### Table of density and minimum direct gap for crystals of space group C2/m

The table lists 12 crystals of space group C2/m together with their density and minimum direct gap, as calculated with r2SCAN in VASP.

| crystal | density (g/cm³) | minimum direct gap (eV) |
|---|---|---|
| Sr2HfSnO6 | 7.0 | 4.987 |
| NbAlO4 | 4.3 | 4.250 |
| ScAlN2 | 4.2 | 2.133 |
| Cd2Sn3O8 | 6.6 | 1.833 |
| Cd2HgC3N6 | 5.5 | 1.829 |
| Sr2CuAuO4 | 6.9 | 1.362 |
| Mg3Te2Se | 4.6 | 1.104 |
| Ge3PbO8 | 7.4 | 0.986 |
| HfSi3S8 | 3.9 | 0.781 |
| CdCu2SnO4 | 6.3 | 0.696 |
| SnPb5Se6 | 7.7 | 0.401 |
| GeSn4PbTe6 | 6.6 | 0.350 |

None of the other crystals reaches the density of SnPb5Se6, which is 7.7 g/cm³, and none goes below that of HfSi3S8, which is 3.9 g/cm³. Knowing the density of a crystal in this table tells us little about its minimum direct gap.